## Calculated lattice parameter a, band gap, density and formation energy of crystals of space group R3 that contain antimony

We calculated the lattice parameter a, band gap, density and formation energy of 7 crystals of space group R3 that contain antimony with PBE. The calculations used SIESTA 5.4.2. The table gives the results.

```
crystal,a (Å),band gap (eV),density (g/cm³),formation energy (eV/atom)
PdPt3Bi7Sb,9.5981,0.00,11.90,-0.189
AlGa5Sb3P3,7.2060,0.00,4.48,-0.210
PdPt3BiSb7,9.4393,0.00,10.01,-0.337
TiCdSb2S6,6.8042,0.82,4.23,-0.699
TiZnSb2S6,6.7033,0.80,4.09,-0.709
MgTiSb2S6,6.7272,0.77,3.71,-0.870
CaTiSb2S6,6.8497,0.86,3.59,-1.010
```

The formation energy largely runs against the band gap. Crystals with a larger band gap mostly show a lower formation energy. An exception is TiCdSb2S6. Its band gap of 0.82 eV is larger than the 0.77 eV of MgTiSb2S6. Its formation energy of -0.699 eV/atom is higher than the -0.870 eV/atom of MgTiSb2S6.